Crystals of space group Pmmm that contain chlorine and their effective hole mass and density

Set out below are the effective hole mass and density of 12 crystals of space group Pmmm that contain chlorine. Every value was calculated with VASP 6.6.1, using PBEsol.

| crystal | hole mass (mₑ) | density (g/cm³) |
|---|---|---|
| Cs2SnPbBr3Cl3 | 0.10 | 4.20 |
| CsPbIBrCl | 0.14 | 4.67 |
| Cs2Pb2I2BrCl3 | 0.15 | 4.56 |
| Cs2Pb2I3Cl3 | 0.15 | 4.61 |
| Cs2Pb2Br3Cl3 | 0.16 | 4.48 |
| Cs2CdPbBr5Cl | 0.18 | 4.68 |
| Cs2CdPbBr3Cl3 | 0.22 | 4.52 |
| Cs2CdPbBrCl5 | 0.25 | 4.29 |
| CsSnI2Cl | 0.33 | 4.41 |
| CsSnBr2Cl | 0.35 | 4.18 |
| Ca6As2Br3Cl3 | 0.36 | 3.17 |
| NaZnHCl2 | 1.18 | 3.17 |

The effective hole mass and the density broadly move in opposite directions: where the one is larger, the other is usually lower. Compare Cs2CdPbBr5Cl with Cs2SnPbBr3Cl3. With 0.18 mₑ against 0.10 mₑ, Cs2CdPbBr5Cl has a larger effective hole mass, yet its density of 4.68 g/cm³ is higher than the 4.20 g/cm³ of Cs2SnPbBr3Cl3.

Not all of these crystals need be obtainable in practice, and calculations of this sort cannot settle the matter. Some exist only on paper.